Computed c/a ratio and shortest interatomic distance for a set of crystals of space group P6_3/mmc

For 10 crystals of space group P6_3/mmc, the c/a ratio and shortest interatomic distance listed here were obtained from calculations with PBEsol, carried out in the unnamed plane-wave code. The mean atomic mass given in the table is determined by the composition alone and does not derive from the calculations.

```
crystal  mean atomic mass (u)    c/a  shortest distance (Å)
Nb2AlC                     56  4.477                   2.17
V2AsC                      47  3.680                   2.05
Ti2GeC                     45  4.221                   2.10
Ni3Sn                      74  0.803                   2.50
Nb2GaC                     67  4.324                   2.17
Nb2InC                     78  4.537                   2.17
MoTe2                     117  3.882                   2.69
Ti3GeC2                    40  5.775                   2.07
Re3Pd                     166  0.799                   2.65
CuScO2                     35  3.523                   1.81
```

In general, a larger shortest interatomic distance is accompanied by a higher mean atomic mass, though the relation is not strict. Compare Ti2GeC and V2AsC: the shortest interatomic distance is larger for Ti2GeC (2.10 Å against 2.05 Å), whereas the mean atomic mass of Ti2GeC is lower (45 u against 47 u). This does not follow the tendency. The largest shortest interatomic distance in the table belongs to MoTe2 (2.69 Å). The smallest is that of CuScO2 (1.81 Å).